Results for crystals that contain bromine: band gaps

This table lists the band gaps of 6 crystals that contain bromine, as calculated with optB88-vdW in VASP 6.6.1. rev-vdW-DF2 was used beforehand to relax the crystal structures. Mean atomic masses in the table follow from the formulas and are not results of the calculations.

```
crystal    structure  band gap (eV)  mean atomic mass (u)
WPBr           P-6m2           0.00                  98.2
WBiBr          P-6m2           0.00                 157.6
WSbBr          P-6m2           0.00                 128.5
GePbI2Br2       R-3m           1.34                 115.6
Ge3SnBr8       P-6m2           1.70                  81.3
CdSnBr4         C2/m           2.20                  91.8
```

Of the crystals in the table, 3 contain tungsten. Their mean band gap is 0.00 eV, while the remaining ones average 1.75 eV. Crystals with a higher mean atomic mass mostly have a smaller band gap. One exception is GePbI2Br2: its mean atomic mass is higher than that of WPBr (115.6 u against 98.2 u), yet its band gap is larger (1.34 eV against 0.00 eV).